**Exercise on crystals that contain gold: electron mean free path at 300 K, basal-plane phonon-limited resistivity at 300 K and c-axis Drude plasma energy**

We start from 13 crystals that contain gold. For each of them the table gives the electron mean free path at 300 K, basal-plane phonon-limited resistivity at 300 K and c-axis Drude plasma energy, calculated at the PBEsol level with the unnamed plane-wave code.

```
crystal    structure  electron mean free path at 300 K (nm)  basal-plane phonon-limited resistivity at 300 K (μΩ cm)  c-axis Drude plasma energy (eV)
CuAu          P4/mmm                                   30.4                                                        3                              8.4
AgAu5            R32                                   27.7                                                        3                              7.9
In4AgAu       P4/mmm                                   14.1                                                        8                              7.4
In4CuAu       P4/mmm                                   17.2                                                        7                              7.3
Au3Pd         I4/mmm                                   49.8                                                        2                              7.2
SrCuAuGe2      I-4m2                                    8.1                                                       23                              6.7
InCuAuSb        P3m1                                   13.2                                                        9                              5.8
AuPt3         I4/mmm                                    7.7                                                       11                              5.7
ScAu2         I4/mmm                                   17.3                                                        9                              4.1
Hf2Au         I4/mmm                                    8.4                                                       27                              3.5
BaAu2         P6/mmm                                   12.5                                                       16                              3.3
BaAl2AuGe       I4mm                                    9.6                                                       20                              2.4
CsAu2         P6/mmm                                   17.6                                                       10                              1.3
```

Compare the basal-plane phonon-limited resistivity at 300 K with the electron mean free path at 300 K: where the first is higher, the second is usually shorter. CsAu2 and In4AgAu go against this. The basal-plane phonon-limited resistivity at 300 K is higher for CsAu2 (10 μΩ cm) than for In4AgAu (8 μΩ cm), whereas the electron mean free path at 300 K of CsAu2, 17.6 nm, is longer than that of In4AgAu, 14.1 nm. Hf2Au and AuPt3 likewise do not follow the pattern, because Hf2Au combines the higher basal-plane phonon-limited resistivity at 300 K (27 μΩ cm versus 11 μΩ cm) with an electron mean free path at 300 K that is longer (8.4 nm versus 7.7 nm). The basal-plane phonon-limited resistivity at 300 K is highest for Hf2Au, at 27 μΩ cm, and lowest for Au3Pd, at 2 μΩ cm.